## Crystals of space group P4/mmm that contain copper, calculated degree of spin polarisation near the Fermi level and density of states near the Fermi level

Below are 10 crystals of space group P4/mmm that contain copper with their degree of spin polarisation near the Fermi level and density of states near the Fermi level. Each value was computed in VASP at the r2SCAN level. Relaxation of the structures preceded these runs and used PBEsol.

| crystal | degree of spin polarisation (%) | DOS within 0.2 eV of the Fermi level (states/eV per atom) |
|---|---|---|
| FeCo2Cu | 46 | 0.492 |
| MnAl2Cu | 9 | 0.387 |
| MnCu3N | 54 | 0.279 |
| AlNi6Cu | 53 | 0.765 |
| CoCu6Pt | 25 | 0.371 |
| Fe5CoCuPt | 52 | 0.600 |
| CoNi6Cu | 66 | 0.892 |
| ScTiCu2 | 26 | 0.854 |
| Sr2CrCuO4 | 77 | 0.310 |
| HfVCu2O4 | 18 | 0.250 |

In this set, the degree of spin polarisation near the Fermi level does not follow the density of states near the Fermi level. The degree of spin polarisation near the Fermi level spans from 9 % for MnAl2Cu to 77 % for Sr2CrCuO4.